Calculated values of density and Young's modulus for crystals of two elements

In the following table you will find 18 crystals of two elements together with their density and Young's modulus. All of these numbers were calculated with WC in Quantum ESPRESSO.

```
crystal               density (g/cm³)  Young's modulus (GPa)
HgTe (zinc blende)                7.8                  37.06
Au2O (Pn-3m)                     13.2                   6.95
HgSe (zinc blende)                8.0                  38.12
TiN (rock salt)                   5.5                 491.16
ZnSe (zinc blende)                5.4                  74.98
SiO2 (P3_121)                     2.6                  80.80
KCl (rock salt)                   2.0                  24.32
YP (rock salt)                    4.5                 152.47
GaN (rock salt)                   7.3                 373.55
Al3Rh (Cu3Au type)                5.4                 131.42
TiPt3 (Cu3Au type)               17.6                 316.41
TiN (zinc blende)                 4.3                 225.72
MgSc (CsCl type)                  2.5                  74.06
LaS (rock salt)                   5.8                 112.24
HgS (zinc blende)                 7.5                  41.65
VSe (rock salt)                   6.1                  53.98
Al2Co (antifluorite)              4.3                 138.46
CoSi2 (fluorite)                  5.1                 191.96
```

The Young's modulus ranges from 6.95 GPa for Au2O to 491.16 GPa for TiN (rock salt). As far as this table goes, the Young's modulus does not follow the density in any recognisable way.

I find almost the same density for TiN (rock salt) and Al3Rh, 5.5 g/cm³ against 5.4 g/cm³, while the Young's modulus differs clearly: 491.16 GPa against 131.42 GPa. Of the crystals in the table, 3 contain nitrogen. Their mean Young's modulus is 363.48 GPa, while the others average 98.33 GPa. The series HgS 41.65 GPa, HgSe 38.12 GPa, HgTe 37.06 GPa differs in a single element, taken from successive rows of one group, and the Young's modulus shrinks from each member to the next.